For 12 crystals of three elements, the shear modulus, mean nearest-neighbour distance, Fermi velocity and elastic constant C12 were calculated with LDA in SIESTA. The results follow.

```
crystal	shear modulus (GPa)	mean nearest-neighbour distance (Å)	mean Fermi velocity (×10⁵ m/s)	C12 (GPa)
HfNbC2 (P4/mmm)	223.13	2.243	7.058	206.33
InAgO (P4/mmm)	7.64	2.271	5.289	89.51
Zr2PC (P4/mmm)	126.34	2.472	7.086	152.94
LiGa2Ni (Heusler)	53.82	2.496	9.932	105.17
Ga2CoRu (Heusler)	95.84	2.516	5.313	164.48
Mn2FeSb (F-43m)	87.10	2.534	1.500	191.73
VGe2Sb (R3m)	29.60	2.566	2.485	51.61
Li2AlPt (F-43m)	43.38	2.573	8.776	85.56
LiGa2Ru (Heusler)	47.74	2.575	7.283	128.61
TiTeSe (P3m1)	29.08	2.591	3.727	32.00
GeSnPb2 (P-4m2)	17.03	2.787	6.806	24.28
SnTeSe (P3m1)	13.03	2.892	7.617	43.59
```

At the two ends of the range in elastic constant C12 stand HfNbC2, with 206.33 GPa, and GeSnPb2, with 24.28 GPa. Crystals with a higher elastic constant C12 tend to have a higher shear modulus as well. Compare InAgO and TiTeSe. The elastic constant C12 is higher for InAgO (89.51 GPa) than for TiTeSe (32.00 GPa), while the shear modulus is lower for InAgO (7.64 GPa) than for TiTeSe (29.08 GPa).